Crystals of space group P4_2/mnm that contain indium: lattice parameter c and formation energy

The table that follows gathers 6 crystals of space group P4_2/mnm that contain indium together with their lattice parameter c and formation energy. The values are not measured but calculated, with PBE as implemented in VASP 6.6.1. Note that only the mean atomic mass is not calculated here: it is determined by the formula.

| crystal | mean atomic mass (u) | c (Å) | formation energy (eV/atom) |
|---|---|---|---|
| Ti2InNi2 | 65.59 | 6.245 | -0.410 |
| VGaIn2 | 87.58 | 8.038 | 0.025 |
| HfMnInNi2 | 93.13 | 6.331 | -0.190 |
| In3Co | 100.85 | 7.148 | -0.025 |
| In3Ru | 111.38 | 7.366 | -0.138 |
| CrIn2Tl | 121.50 | 7.879 | 0.215 |

On the whole, crystals with a larger lattice parameter c also have a higher formation energy, although the rule is not without exceptions. A counterexample: VGaIn2 (lattice parameter c 8.038 Å, formation energy 0.025 eV/atom) and CrIn2Tl (lattice parameter c 7.879 Å, formation energy 0.215 eV/atom). The lattice parameter c of VGaIn2 is larger, yet its formation energy is lower. The largest lattice parameter c in the table belongs to VGaIn2 and the smallest to Ti2InNi2.